**Results for point defects in crystals that contain boron: change in volume per atom and distance to the site's neighbours**

The following table lists 15 point defects in crystals that contain boron together with their change in volume per atom and distance to the site's neighbours, values that were obtained from PBE calculations carried out in VASP.

| crystal | crystal structure | defect | change in volume (%) | mean distance to neighbours (Å) |
|---|---|---|---|---|
| W2B | I4/mcm | 25% Re, −2% biaxial strain in the (001) plane | −1.21 | 2.7452 |
| CrWB8 | C2/m | 12.5% C | −1.61 | 1.7502 |
| BN | I-4m2 | C-doped, −2% biaxial strain in the (001) plane, cell of 32 atoms | 0.62 | 1.5693 |
| In3BAs4 | Pm | 8.33% Fe | −2.62 | 2.4789 |
| Al4BAs5 | R3m | Mg-doped, cell of 30 atoms | 0.80 | 2.5549 |
| InBP2 | P3m1 | 25% Si | −4.30 | 2.3153 |
| NiB | Cmcm | 25% Cu | 3.13 | 2.2137 |
| NbRuB | P-62m | 16.7% S | 2.76 | 2.5580 |
| GaBP2 | R3m | S-doped, +1.6% biaxial strain in the (0001) plane, cell of 28 atoms | −0.29 | 2.4379 |
| B2Te5 | I4/m | Ge-doped, cell of 28 atoms | 2.66 | 2.6985 |
| YB6 | Pm-3m | Sr-doped, cell of 56 atoms | 0.79 | 3.0281 |
| Al3BSb2As2 | Pmm2 | Si-doped, cell of 32 atoms | 2.42 | 2.6046 |
| B2PN | P-4m2 | Si-doped, cell of 32 atoms | 4.18 | 2.0212 |
| ScCo3B2 | P6/mmm | 25% C | −1.29 | 1.9893 |
| BP | R-3m | 12.5% Ge | 2.48 | 2.1048 |

The largest distance to the site's neighbours in the table is found for Sr-doped YB6, namely 3.0281 Å, and the smallest for C-doped BN, namely 1.5693 Å. In this table, the distance to the site's neighbours and the change in volume per atom do not appear to be related in any clear way. Si-doped B2PN and ScCo3B2 with 25% C share almost the same distance to the site's neighbours (2.0212 Å as against 1.9893 Å), and yet the change in volume per atom of Si-doped B2PN, 4.18 %, stands clearly apart from the −1.29 % of ScCo3B2 with 25% C.